**Band gaps, computed for crystals of four elements**

Below you'll find the band gaps of 11 crystals of four elements. Everything was calculated in GPAW 26.7.0 at the HSE06@PBE level. The atomic positions and cells were relaxed with PBEsol first. Just to be clear, the mean atomic mass comes from the formula, not from the calculations.

| crystal | structure | band gap (eV) | mean atomic mass (u) |
|---|---|---|---|
| GaTlTeSe | Ima2 | 0.629 | 120.17 |
| ZnCdHgTe3 | P3m1 | 0.950 | 126.86 |
| NaLaMg4As4 | P2/m | 1.447 | 55.88 |
| Zn2Cd4Te5S | P1 | 1.514 | 104.20 |
| Zn5TeSe2S2 | Imm2 | 1.858 | 67.66 |
| Cs2Pb2BrCl5 | I4/mmm | 2.352 | 93.74 |
| CsTlICl | P4mm | 3.063 | 124.91 |
| Si2SnS2O4 | P1 | 3.229 | 33.67 |
| SrHfNb2O8 | Cm | 4.787 | 48.33 |
| KLaHf2O6 | Pmm2 | 5.555 | 63.10 |
| NaLiB2F8 | Amm2 | 10.474 | 16.96 |

NaLiB2F8 has the largest band gap here, 10.474 eV. At the other end is GaTlTeSe, with 0.629 eV. Crystals with a larger band gap mostly have a lower mean atomic mass. CsTlICl and NaLaMg4As4 don't follow the trend. The band gap of CsTlICl is 3.063 eV, that of NaLaMg4As4 1.447 eV, yet CsTlICl has the higher mean atomic mass: 124.91 u against 55.88 u. Likewise, for KLaHf2O6 and Si2SnS2O4 the band gap is larger for KLaHf2O6 (5.555 eV vs. 3.229 eV), while the mean atomic mass of KLaHf2O6 is higher, 63.10 u against 33.67 u. Of the crystals listed, 4 contain tellurium. Their band gap averages 1.238 eV, against 4.415 eV for the remaining ones. These calculations don't show which of the crystals can be made. A few of them are known only on paper.